## Calculated net spin moment per atom and volume per atom of crystals that contain nickel

This report covers 13 crystals that contain nickel. For each of them I calculated the net spin moment per atom and volume per atom with PBEsol in the unnamed code, and the table gives the values.

```
crystal	net moment per atom (μB)	volume per atom (Å³)
Ti4Co5Ni (P4/mmm)	0.1	12.12
NiCu2Pt (F-43m)	0.1	12.18
Ni2GeO4F2 (Pnma)	0.2	10.23
Cr2NiO4 (spinel)	0.6	9.89
CoNiPt2 (P4/mmm)	0.9	12.92
Co2Ni2Cu (R-3m)	0.9	10.57
MnAlNi2 (P4/mmm)	1.0	11.67
MnNi2Hg (Heusler)	1.1	13.23
MnFeNi6 (Cmmm)	1.2	10.72
FeCo2Ni (P4/mmm)	1.6	10.59
Fe4CoNi2Pt (P4/mmm)	1.7	11.46
Fe3CoNiPd (Amm2)	1.7	11.62
Fe3CoNiPd (Cm)	1.7	11.63
```

The volume per atom of MnAlNi2, 11.67 Å³, is close to that of Fe3CoNiPd (Amm2), 11.62 Å³. The net spin moment per atom is not, since I get 1.0 μB and 1.7 μB. As far as these results go, there is no clear link between volume per atom and net spin moment per atom. Averaged over the 5 crystals that contain iron, the net spin moment per atom is 1.6 μB. For the rest it is 0.6 μB.